The volume per atom, density and formation energy shown in the table for 10 crystals of space group Pm-3m that contain nitrogen are not measured but computed, using r2SCAN as implemented in the unnamed plane-wave code.

| crystal | volume per atom (Å³) | density (g/cm³) | formation energy (eV/atom) |
|---|---|---|---|
| Y3CuN | 21.23 | 5.385 | -0.74 |
| Y3MgN | 23.24 | 4.359 | -0.85 |
| NbV3N4 | 9.24 | 6.776 | -1.11 |
| Ti3InN4 | 10.36 | 6.303 | -1.20 |
| ZrV3N4 | 9.65 | 6.456 | -1.22 |
| Hf3InN4 | 12.01 | 12.208 | -1.26 |
| Zr3InN4 | 12.36 | 7.464 | -1.32 |
| HfTi3CN3 | 10.24 | 7.625 | -1.73 |
| Sc3NbN4 | 11.03 | 5.339 | -1.99 |
| ScHf3N4 | 11.49 | 11.495 | -2.01 |

The two ends of the table in volume per atom are Y3MgN, with 23.24 Å³, and NbV3N4, with 9.24 Å³, the former having the largest volume per atom and the latter the smallest volume per atom. No clear trend emerges when the volume per atom is set against the density for the crystals listed here.

The relation used throughout is simple: density is the mean atomic mass divided by the volume per atom. Expressing the mass in u and the volume in Å³, we multiply by 1.6605 to arrive at g/cm³. The sequence Ti3InN4 10.36 Å³, Zr3InN4 12.36 Å³, Hf3InN4 12.01 Å³ replaces a single element by the next one down its group, but the volume per atom does not change in one direction all the way.